Below are c-axis phonon-limited resistivity at 300 K, density, volume per atom and density of states near the Fermi level for 14 crystals of two elements. The values come from r2SCAN calculations run in the unnamed plane-wave code.

```
crystal,structure,c-axis phonon-limited resistivity at 300 K (μΩ cm),density (g/cm³),volume per atom (Å³),DOS within 0.2 eV of the Fermi level (states/eV per atom)
Y3O,P6_322,52,5.02,23.39,1.204
Sc3O,P6_322,50,3.50,17.89,1.266
TaNi3,P6_3/mmc,33,12.37,11.98,0.489
TaPt,P4/nmm,26,18.69,16.70,0.430
Zr2Si,P-62m,20,5.88,19.84,0.641
TaAu,P4/mmm,18,18.13,17.30,0.609
Ti2Si,P-62m,13,4.38,15.66,0.526
InPd5,P-62m,12,11.46,15.62,0.687
PdPt,R-3m,11,16.62,15.06,1.803
TiN,NiAs type,10,5.23,9.82,0.380
InAu2,I4/mmm,9,14.53,19.39,0.309
TaIr3,P6_3/mmc,8,21.24,14.81,0.335
InCu5,P-62m,4,9.19,13.03,0.289
InAg5,P-62m,3,10.09,17.95,0.260
```

Of all entries, Y3O shows the highest c-axis phonon-limited resistivity at 300 K (52 μΩ cm) and InAg5 the lowest (3 μΩ cm). Crystals with a higher density of states near the Fermi level mostly have a higher c-axis phonon-limited resistivity at 300 K as well. Against the trend, PdPt has a higher density of states near the Fermi level than TaNi3, 1.803 states/eV per atom against 0.489 states/eV per atom, and a c-axis phonon-limited resistivity at 300 K that is lower, 11 μΩ cm against 33 μΩ cm.